**Band gaps for a set of crystals of space group Fd-3m that contain oxygen**

Below are band gaps for 8 crystals of space group Fd-3m that contain oxygen, as obtained from calculations with WC in GPAW 26.7.0. Relaxation of the structures had been done separately with PBEsol. The column for mean atomic mass is computed from the formula alone.

\begin{tabular}{lrr}
\hline
crystal & mean atomic mass (u) & band gap (eV) \\
\hline
CsRe2O6 & 66.8 & 0.00 \\
Cd2Re2O7 & 64.5 & 0.00 \\
Y2Hf2O7 & 58.8 & 3.15 \\
La2Sn2O7 & 57.0 & 2.83 \\
Cd2Sb2O7 & 52.8 & 0.33 \\
Cd2Ru2O7 & 49.0 & 0.00 \\
CsRu2O6 & 47.9 & 0.00 \\
Y2Ti2O7 & 35.0 & 2.86 \\
\hline
\end{tabular}

Of the crystals listed, 3 contain cadmium. Their mean band gap is 0.11 eV, against 1.77 eV for the others. Within this set, band gap does not follow mean atomic mass in any clear way.